The energy above the bulk and minimum direct gap of sheets that contain sulfur

The energy above the bulk and minimum direct gap of 12 sheets that contain sulfur are given in the table below. None of these values is measured: each was calculated with PBE+D3(BJ) in VASP 6.6.1.

| crystal | form | energy above the bulk (J/m²) | minimum direct gap (eV) |
|---|---|---|---|
| WMoS4 | single layer | 0.54 | 1.8 |
| Re3S4Cl | 2 layers | 0.40 | 1.4 |
| Au2WS4 | 3 layers | 0.38 | 1.0 |
| TaIrS4 | 2 layers | 0.52 | 0.3 |
| Mo3TeSe4S | 2 layers | 0.57 | 1.2 |
| W4TeS7 | single layer | 0.54 | 1.7 |
| Sn4Se7S | 2 layers | 0.38 | 0.7 |
| HfPt2S6 | 2 layers | 0.45 | 1.3 |
| In6Te3Se2S | 2 layers | 0.53 | 1.0 |
| Hf2PS2Cl | single layer | 0.39 | 0.3 |
| In2Sb2Te3S3 | single layer | 0.37 | 0.3 |
| AlBiS3 | single layer | 0.34 | 1.9 |

In this table there is no clear relationship between the energy above the bulk and the minimum direct gap. The mean minimum direct gap is 1.5 eV for the 3 crystals that contain tungsten and 0.9 eV for all the others.